Calculations with PBEsol, performed in VASP 6.6.1, provide the outward shift of the neighbours and maximum shift of a host atom of the 10 point defects in crystals that contain sulfur gathered in the following table.

| crystal | crystal structure | defect | mean outward shift of neighbours (Å) | max. shift of a host atom (Å) |
|---|---|---|---|---|
| LiHS | Pmc2_1 | H vacancy (site 2 of 2), cell of 23 atoms | 0.45 | 0.45 |
| PdS | NiAs type | S vacancy, +2% biaxial strain in the (0001) plane, cell of 35 atoms | −0.28 | 0.35 |
| NiS | NiAs type | S vacancy, cell of 35 atoms | 0.11 | 0.20 |
| ZnHgS2 | R3m | S vacancy (next to 3 Hg and 1 Zn), cell of 27 atoms | −0.34 | 0.64 |
| Mg5TeS4 | R-3m | Mg vacancy (site 3 of 3), cell of 29 atoms | 0.08 | 0.29 |
| Rb4GeS4 | P-43m | S vacancy, cell of 35 atoms | −0.09 | 0.29 |
| Ba2SO | R-3m | Ba vacancy, cell of 27 atoms | 0.30 | 0.44 |
| NaCu4S4 | P-3m1 | Na vacancy, cell of 35 atoms | −0.02 | 0.07 |
| ZnCd2SeS2 | P3m1 | Cd vacancy (site 1 of 4), cell of 35 atoms | −0.16 | 0.19 |
| Zn2CdHgS4 | P3m1 | S vacancy (next to 4 Zn), cell of 31 atoms | −0.06 | 0.64 |

- At one end of the range stands the H vacancy in LiHS, with an outward shift of the neighbours of 0.45 Å, and at the other the S vacancy in ZnHgS2, with −0.34 Å.
- Knowing the maximum shift of a host atom of a crystal in this set says little about its outward shift of the neighbours.
- If we separate the 3 crystals that contain zinc from the rest, their mean outward shift of the neighbours is −0.19 Å, against 0.08 Å for the others.